The table holds calculated maximum atomic spin moment and density of states near the Fermi level for 6 point defects in crystals that contain manganese. The method was PBE, and the program was GPAW. Structure relaxation was done earlier, with PBEsol.

| crystal | crystal structure | defect | max. spin moment of an atom (μB) | DOS within 0.4 eV of the Fermi level (states/eV per atom) |
|---|---|---|---|---|
| MnGaCu2Te4 | I-4 | Ge-doped, cell of 32 atoms | 3.87 | 0.3 |
| MnInH3 | R3m | 25% Fe | 1.09 | 0.3 |
| MnB2 | P6/mmm | Ag-doped, cell of 24 atoms | 2.28 | 0.4 |
| Na2Mn2SbAs | P4mm | 25% Cu | 3.41 | 0.6 |
| Mn2CdSi | P4/mmm | 25% In | 2.30 | 0.6 |
| Mn2Co21B6 | Fm-3m | Pt-doped, cell of 29 atoms | 2.53 | 1.1 |

In this table, knowing the maximum atomic spin moment does not tell us much about the density of states near the Fermi level. Ge-doped MnGaCu2Te4 has the largest maximum atomic spin moment in the table, 3.87 μB. The smallest maximum atomic spin moment belongs to MnInH3 with 25% Fe, with 1.09 μB.